Bulk modulus and elastic constant C44 of crystals that contain oxygen

The bulk modulus and elastic constant C44 of 10 crystals that contain oxygen were calculated with PET-OMat-S in UPET and are tabulated below.

```
crystal	structure	bulk modulus (GPa)	C44 (GPa)
Ca4Sc2Mn2O11	P4/mmm	133	41.2
Li4NiRu3O8	R-3m	109	38.5
Ba2LaAl3O9	P-3m1	156	61.3
ZnCdO2	P4/mmm	137	55.2
VPb2AsO6	P4/mmm	155	78.0
Sr2FeOsO6	Fm-3m	146	75.5
CdCo2Sb2P6O24	R-3	71	41.7
YCd4BiO4	P4/mmm	67	27.8
RbBiO3	cubic perovskite	82	49.9
Sr2HfPbO6	P4/mmm	133	56.4
```

Among these crystals the bulk modulus is highest for Ba2LaAl3O9 (156 GPa) and lowest for YCd4BiO4 (67 GPa). In most cases the elastic constant C44 is higher where the bulk modulus is higher. Although the bulk modulus of Ca4Sc2Mn2O11 is higher than that of RbBiO3 (133 GPa against 82 GPa), its elastic constant C44 is lower (41.2 GPa against 49.9 GPa). A second deviation occurs between Li4NiRu3O8 and CdCo2Sb2P6O24, where the higher bulk modulus belongs to Li4NiRu3O8 (109 GPa against 71 GPa) but the elastic constant C44 of Li4NiRu3O8, 38.5 GPa, is lower than that of CdCo2Sb2P6O24, 41.7 GPa. The mean bulk modulus is 92 GPa for the 3 crystals that contain cadmium and 131 GPa for the remainder.